The table below lists the mean nearest-neighbour distance, lattice parameter c and Fermi velocity of 11 crystals of space group R3m. All values were calculated with SCAN using VASP.

```
crystal,mean nearest-neighbour distance (Å),c (Å),mean Fermi velocity (×10⁵ m/s)
TiCrC,2.001,13.14,2.5
Si3C,2.020,17.57,6.6
TiN,2.091,15.34,2.8
TiMoC,2.101,14.25,2.6
V2AlC,2.183,19.70,3.4
ZrTiCN,2.210,15.46,6.8
Ti2AlC,2.295,20.59,4.4
Ta2AlC,2.331,20.91,6.1
Nb2AlC,2.346,20.96,5.2
SiPbSb2,2.739,19.92,7.1
SiPbBi2,2.847,20.17,6.8
```

There is a tendency in the table for the mean nearest-neighbour distance to be larger where the Fermi velocity is higher. An exception is Si3C. Its Fermi velocity (6.6 ×10⁵ m/s) is higher than that of V2AlC (3.4 ×10⁵ m/s), while its mean nearest-neighbour distance (2.020 Å) is smaller than that of V2AlC (2.183 Å). A further exception is ZrTiCN compared with Nb2AlC: its Fermi velocity is higher (6.8 ×10⁵ m/s against 5.2 ×10⁵ m/s), yet its mean nearest-neighbour distance is smaller (2.210 Å against 2.346 Å). On average, the Fermi velocity is 6.8 ×10⁵ m/s for the 3 crystals that contain silicon and 4.2 ×10⁵ m/s for the rest. The Fermi velocity ranges from 2.5 ×10⁵ m/s for TiCrC to 7.1 ×10⁵ m/s for SiPbSb2. A clear trend appears in V2AlC 3.4 ×10⁵ m/s, Nb2AlC 5.2 ×10⁵ m/s, Ta2AlC 6.1 ×10⁵ m/s, where only one element changes down a group: the Fermi velocity increases from each crystal to the next.